This memo covers 11 crystals of four elements. Their formation energy and volume per atom come from PBEsol calculations run in the unnamed plane-wave code and are given in the table that follows. Unlike the other columns, the mean atomic mass needs no calculation, since the formula alone determines it.

```
crystal      structure  formation energy (eV/atom)  mean atomic mass (u)  volume per atom (Å³)
SrHfTi2O6         Imm2                      -3.068                  45.8                11.571
Na8TiSn3O12         C2                      -1.941                  32.5                11.860
ZrHfTiN3          C2/c                      -1.876                  59.9                10.918
NbSn2BiO6         Amm2                      -1.670                  63.5                16.372
MgCd2CoO4         P3m1                      -1.264                  46.5                13.721
Mg2Pb2TeSe3        R3m                      -0.624                 103.4                33.795
Ti3Al2Mo3C4      P-3m1                      -0.587                  44.5                12.074
TaCrAlC         P6_3mc                      -0.353                  68.0                12.546
CoNi2RuGe4          Pm                      -0.329                  71.0                13.391
CoAu2Pd3Sn2       Pmm2                      -0.209                 126.2                16.040
TaGaCd2As4        Pmm2                       0.028                  96.9                25.531
```

Sorting by mean atomic mass and by volume per atom gives broadly similar orders, since crystals with a higher mean atomic mass tend to have a larger volume per atom. ZrHfTiN3 and Ti3Al2Mo3C4 go against this tendency. The mean atomic mass of ZrHfTiN3 (59.9 u) is higher than that of Ti3Al2Mo3C4 (44.5 u), yet its volume per atom (10.918 Å³) is smaller than the volume per atom of Ti3Al2Mo3C4 (12.074 Å³). The largest volume per atom in the table belongs to Mg2Pb2TeSe3, and the smallest volume per atom belongs to ZrHfTiN3.